Results: effective electron mass, effective hole mass and minimum direct gap of crystals that contain aluminium

This page collects the effective electron mass, effective hole mass and minimum direct gap of 13 crystals that contain aluminium, as calculated with TPSS in VASP. The geometries used here come from an earlier relaxation with PBEsol.

| crystal | structure | electron mass (mₑ) | hole mass (mₑ) | minimum direct gap (eV) |
|---|---|---|---|---|
| Y2ScAlO6 | R-3 | 0.8 | 0.973 | 4.601 |
| Ba2TaAlO6 | Fm-3m | 0.8 | 1.109 | 3.686 |
| Sc2AlBiO6 | P-6m2 | 0.7 | 0.903 | 2.156 |
| AlGaB2N4 | Cm | 0.6 | 0.673 | 3.937 |
| Sc2AlInO6 | P-6m2 | 0.5 | 1.288 | 2.904 |
| ScAl2InO6 | P-3m1 | 0.4 | 1.562 | 3.256 |
| ScAl2InO6 | R3 | 0.4 | 1.971 | 3.699 |
| Al3InO6 | R3 | 0.4 | 2.041 | 3.893 |
| Al7SbAs5P | R3m | 0.3 | 0.298 | 0.981 |
| GaAlP2 | P3m1 | 0.3 | 0.334 | 1.799 |
| AlGa2In2P5 | Imm2 | 0.2 | 0.232 | 1.428 |
| Y3AlIn2N6 | P31m | 0.2 | 2.005 | 0.991 |
| AlGa3In2N6 | P31m | 0.1 | 0.363 | 1.215 |

On the whole, crystals with a larger effective electron mass also have a larger minimum direct gap, though the trend is not strict. Comparing Sc2AlBiO6 and ScAl2InO6 (R3) shows an exception. The effective electron mass is larger for Sc2AlBiO6 (0.7 mₑ) than for ScAl2InO6 (R3) (0.4 mₑ). The minimum direct gap, however, is smaller for Sc2AlBiO6 (2.156 eV) than for ScAl2InO6 (R3) (3.699 eV). The same happens with Ba2TaAlO6 and AlGaB2N4: Ba2TaAlO6 has the larger effective electron mass (0.8 mₑ vs 0.6 mₑ), while its minimum direct gap (3.686 eV) is smaller than that of AlGaB2N4 (3.937 eV). The 7 crystals that contain oxygen have a mean minimum direct gap of 3.456 eV, compared with 1.725 eV for the rest. In this set, Al7SbAs5P has the smallest minimum direct gap, at 0.981 eV, and Y2ScAlO6 the largest minimum direct gap, at 4.601 eV.